Each row holds one of 9 crystals of three elements. The columns give the effective electron mass, effective hole mass and band gap, calculated with PBEsol+U in SIESTA. The structures used here come from an earlier relaxation with PBE.

| crystal | electron mass (mₑ) | hole mass (mₑ) | band gap (eV) |
|---|---|---|---|
| PbTiO3 (I4/m) | 2.325 | 1.33 | 2.7 |
| TiSiO4 (P-3m1) | 1.338 | 1.20 | 3.5 |
| SiGeO4 (P-3m1) | 0.512 | 1.81 | 3.4 |
| SnPbO3 (I4/m) | 0.506 | 3.48 | 1.3 |
| SnSiO4 (P-3m1) | 0.419 | 2.10 | 1.4 |
| PbZrO3 (I4/m) | 0.406 | 1.16 | 2.3 |
| HfPbO3 (I4/m) | 0.389 | 1.24 | 2.3 |
| HfGe3O8 (P2/m) | 0.236 | 1.52 | 1.0 |
| HfSn3O8 (P2/m) | 0.214 | 1.60 | 1.1 |

TiSiO4 has the largest band gap, with 3.5 eV. HfGe3O8 has the smallest, with 1.0 eV. Crystals with a larger effective electron mass mostly have a larger band gap as well. This is a tendency, and exceptions occur. SnPbO3 and HfPbO3 form an exception. The effective electron mass of SnPbO3 is 0.506 mₑ, against 0.389 mₑ for HfPbO3. The band gap of SnPbO3 is 1.3 eV, which is smaller than the 2.3 eV of HfPbO3.